### Formation energy and minimum optical phonon frequency for a set of crystals of space group P4/mmm that contain nitrogen

We calculated the formation energy and minimum optical phonon frequency of 9 crystals of space group P4/mmm that contain nitrogen with PBEsol. The runs were done in the unnamed code. The table shows the results. Note on the mean atomic mass: it is taken from the formula. It was not calculated.

```
crystal    formation energy (eV/atom)  min. optical phonon at Γ (cm⁻¹)  mean atomic mass (u)
ZrNbMo2N4                     -0.8833                           -235.5                    54
Ga2Ni2N                        0.2831                           -246.9                    54
NbMo3N4                       -0.4542                           -326.2                    55
Sr6CSN2                       -0.3726                           -182.2                    60
Sr6SiSN2                      -0.8128                            -76.8                    61
Sr6SeCN2                      -0.4007                           -178.5                    64
HfNbMo2N4                     -0.8860                           -224.6                    65
Sr6GeSN2                      -0.8622                            -76.7                    66
Zr2AsN                        -0.9661                           -132.4                    68
```

The minimum optical phonon frequency and the mean atomic mass tend to rise together. A higher minimum optical phonon frequency mostly goes with a higher mean atomic mass. Sr6SiSN2 is an exception. Its minimum optical phonon frequency is higher than that of HfNbMo2N4 (-76.8 cm⁻¹ against -224.6 cm⁻¹). But its mean atomic mass is lower: 61 u against 65 u.

The 3 crystals that contain niobium have a mean minimum optical phonon frequency of -262.1 cm⁻¹. The others have a mean of -148.9 cm⁻¹. Consider Sr6CSN2 -182.2 cm⁻¹, Sr6SiSN2 -76.8 cm⁻¹, Sr6GeSN2 -76.7 cm⁻¹. One element goes down a group from each crystal to the next. The minimum optical phonon frequency rises every time. The largest value of the minimum optical phonon frequency is -76.7 cm⁻¹, for Sr6GeSN2. The smallest is -326.2 cm⁻¹, for NbMo3N4. The phonon table uses negative values for imaginary frequencies. Such a frequency shows that the structure would not stay in this form.